Crystals that contain titanium: computed Fermi velocity, volume per atom and density

For 10 crystals that contain titanium, the Fermi velocity, volume per atom and density given here come from PBEsol calculations run in SIESTA. Values of mean atomic mass come from the chemical formula rather than from the calculations.

| crystal | structure | mean Fermi velocity (×10⁵ m/s) | volume per atom (Å³) | density (g/cm³) | mean atomic mass (u) |
|---|---|---|---|---|---|
| LaTiCoAu | Amm2 | 2.468 | 19.04 | 9.65 | 110.7 |
| Ti2AlCu | P3m1 | 2.700 | 15.08 | 5.13 | 46.6 |
| Ti2CoMo | P4/mmm | 2.766 | 14.09 | 7.38 | 62.7 |
| Ti2Co | antifluorite | 2.850 | 15.55 | 5.51 | 51.6 |
| TiTa | P4/mmm | 3.663 | 17.34 | 10.96 | 114.4 |
| TiVAl2 | P4/mmm | 3.690 | 14.89 | 4.26 | 38.2 |
| TiVC2 | R-3m | 4.206 | 9.33 | 5.46 | 30.7 |
| TiW | CsCl type | 4.610 | 15.58 | 12.35 | 115.9 |
| TiNbGe2 | Amm2 | 5.680 | 16.31 | 7.28 | 71.5 |
| TiAlN2 | P4/mmm | 6.747 | 9.00 | 4.74 | 25.7 |

Crystals with a larger volume per atom mostly have a higher mean atomic mass as well, though not without exception. LaTiCoAu and TiW go against this tendency: LaTiCoAu has the larger volume per atom (19.04 Å³ against 15.58 Å³), yet its mean atomic mass is lower (110.7 u against 115.9 u).

The volume per atom ranges from 9.00 Å³ for TiAlN2 to 19.04 Å³ for LaTiCoAu. The volume per atom barely separates Ti2Co (15.55 Å³) from TiW (15.58 Å³). The mean atomic mass does: 51.6 u against 115.9 u.